For 10 crystals with the zinc-blende structure, I computed the longitudinal speed of sound, formation energy and lattice parameter a with SIESTA 5.4.2 at the WC level, and the results are collected in the following table.

\begin{tabular}{lrrr}
\hline
crystal & longitudinal speed of sound (km/s) & formation energy (eV/atom) & a (Å) \\
\hline
ZnO & 5.9 & -1.553 & 4.56 \\
CdO & 4.5 & -1.063 & 5.07 \\
SiC & 12.2 & -0.267 & 4.38 \\
SiGe & 6.4 & 0.021 & 5.58 \\
AlAs & 5.8 & -0.482 & 5.71 \\
InSb & 3.6 & -0.078 & 6.55 \\
BAs & 7.4 & -0.054 & 4.81 \\
GeSn & 4.1 & 0.022 & 6.16 \\
HgTe & 3.0 & -0.162 & 6.53 \\
GaAs & 4.9 & -0.328 & 5.71 \\
\hline
\end{tabular}

Where one crystal has a larger lattice parameter a than another, its longitudinal speed of sound is in most cases lower. Compared with CdO, AlAs has a larger lattice parameter a, 5.71 Å against 5.07 Å. Its longitudinal speed of sound, however, is higher: 5.8 km/s for AlAs and 4.5 km/s for CdO. The series BAs 7.4 km/s, AlAs 5.8 km/s, GaAs 4.9 km/s differs in one element only, taken from successive rows of one group. Along it, the longitudinal speed of sound falls each time.